## Table of density, elastic constant C13 and Debye temperature for crystals that contain selenium

Using SIESTA at the PBEsol+D3(BJ) level, we calculated the density, elastic constant C13 and Debye temperature of 10 crystals that contain selenium. The results are tabulated below.

```
crystal             density (g/cm³)  C13 (GPa)  elastic Debye temperature (K)
Zn4CdSe3S2 (I-4m2)              5.1         64                         270.51
Mg4CdSe3S2 (I-4m2)              3.4         49                         239.78
AlHgAsSe (R3m)                  6.3         48                         222.33
MgCd3Se2S2 (R3m)                4.8         45                         200.74
Zn2HgTe2Se (I-4m2)              6.6         46                         175.00
ZnHgSe2 (P-4m2)                 7.2         70                         172.91
Cd4HgSe5 (I-4m2)                6.2         52                         162.68
Mg2HgTe2Se (I-4m2)              5.2         40                         155.47
Cd2HgSe3 (P3m1)                 6.7         49                         149.74
MgHg3Se2S2 (R3m)                6.8         48                         138.84
```

Within this set, knowing the elastic constant C13 of a crystal says little about its density.